## Computed elastic constant C44 and transverse speed of sound of crystals of space group P4/mmm

The elastic constant C44 and transverse speed of sound of 9 crystals of space group P4/mmm were calculated with SevenNet-l3i5 in SevenNet and are gathered in the table that follows.

| crystal | C44 (GPa) | transverse speed of sound (km/s) |
|---|---|---|
| LaAl2BiO6 | 138 | 3.84 |
| La3TiAl2O9 | 94 | 3.78 |
| KLaHf2O6 | 72 | 3.44 |
| Al2CoIr | 107 | 2.90 |
| BaSrTa2O6 | 45 | 2.89 |
| ZnCdCu2O4 | 58 | 2.60 |
| Eu2TeS | 17 | 1.97 |
| Sn2TeS | 12 | 1.90 |
| CuIr | 78 | 1.40 |

- On the whole, the elastic constant C44 follows the transverse speed of sound. Where the transverse speed of sound is higher, the elastic constant C44 is usually higher too.
- Among the crystals that break the pattern are BaSrTa2O6 and CuIr, where a higher transverse speed of sound for BaSrTa2O6 (2.89 km/s against 1.40 km/s) goes with a lower elastic constant C44 (45 GPa against 78 GPa).
- The 3 crystals that contain aluminium have a mean elastic constant C44 of 113 GPa, while the remaining ones average 47 GPa.

The calculations leave open whether all of these crystals can be prepared, and some of them exist only as computed structures.